### Data brief: elastic constant C11 and elastic constant C44 of crystals that contain zinc

Using MACE 0.3.16, MACE-MPA-0 calculations were carried out for 18 crystals that contain zinc. The table holds their calculated elastic constant C11 and elastic constant C44. The mean atomic mass column followed directly from each formula and was not calculated.

```
crystal        structure  C11 (GPa)  mean atomic mass (u)  C44 (GPa)
ZnInCdPt            P4mm         88                121.92      32.14
ZnCdHgSe3           P3m1         67                102.55      12.49
ZnIrAs2              R3m         58                101.86       7.29
HfTiZnPd          P4/mmm        130                 99.54      58.47
Zn3Pt              P-6m2        129                 97.81      35.49
Zn3Te2Se           P-3m1         85                 88.39      26.71
Zn2TeSe             P3m1         80                 84.33      18.31
Zn3HgSeS3           P3m1         92                 71.49      21.58
ZnAg2SnS4          I-42m         60                 66.01      24.53
Zn6Cd2Se3S5         P3m1         89                 63.39      15.52
ZnCo3N             Pm-3m        351                 51.24      82.62
La2ZnSiO6            R-3        260                 46.73      64.39
ZnCr4FeS8          F-43m        100                 41.83      39.61
ZnO          zinc blende        158                 40.69      64.56
MgZnS2               R3m        102                 38.45      19.38
ZnGeO3               R-3        317                 37.20      20.66
Mg3Zn2CdO6          P3m1        163                 34.34      32.51
ScZn4AlO7       P6_3/mmc        238                 34.27      45.03
```

Crystals with a higher elastic constant C44 mostly had a higher elastic constant C11 as well. ZnCr4FeS8 and ZnGeO3 went against this tendency. ZnCr4FeS8 had the higher elastic constant C44 (39.61 GPa against 20.66 GPa), yet its elastic constant C11 (100 GPa) was lower than that of ZnGeO3 (317 GPa). ZnCo3N had the highest elastic constant C11, at 351 GPa, and ZnIrAs2 the lowest, at 58 GPa. The 5 crystals that contain oxygen had a mean elastic constant C11 of 227 GPa. The others had a mean of 110 GPa.

These calculations did not show whether all of these crystals can be made, and some exist only on paper.